**Point defects in crystals that contain tellurium: maximum gap near the Fermi level and outward shift of the neighbours**

The table below lists the maximum gap near the Fermi level and outward shift of the neighbours of 8 point defects in crystals that contain tellurium, calculated with PBEsol in VASP.

| crystal | crystal structure | defect | max. gap near the Fermi level (eV) | mean outward shift of neighbours (Å) |
|---|---|---|---|---|
| MnCd4Te5 | I-4 | Te vacancy (next to 4 Cd), cell of 29 atoms | 0.8 | −0.408 |
| Mg3Cd3Te5Se | P3m1 | Cd-on-Mg antisite (site 1 of 3), cell of 36 atoms | 0.7 | 0.026 |
| InSb3Te6 | – | Te-on-Sb antisite (site 1 of 3), sheet, cell of 20 atoms | 0.3 | 0.022 |
| Cd2TeS | P3m1 | S vacancy, −0.75% biaxial strain in the (0001) plane, cell of 35 atoms | 0.5 | −0.270 |
| Zn3Cd2HgTe6 | P3m1 | Te-on-Zn antisite (site 1 of 3), cell of 36 atoms | 0.3 | 0.326 |
| BaSrMgTeO6 | F-43m | Mg vacancy, cell of 39 atoms | 2.7 | 0.047 |
| Cd3Te2Se | Pm | Cd vacancy (site 6 of 6), cell of 23 atoms | 0.7 | −0.193 |
| Na2Li2TeSe | R3m | Se vacancy, cell of 23 atoms | 0.6 | 0.021 |

Within this set, the outward shift of the neighbours does not follow the maximum gap near the Fermi level in any clear way.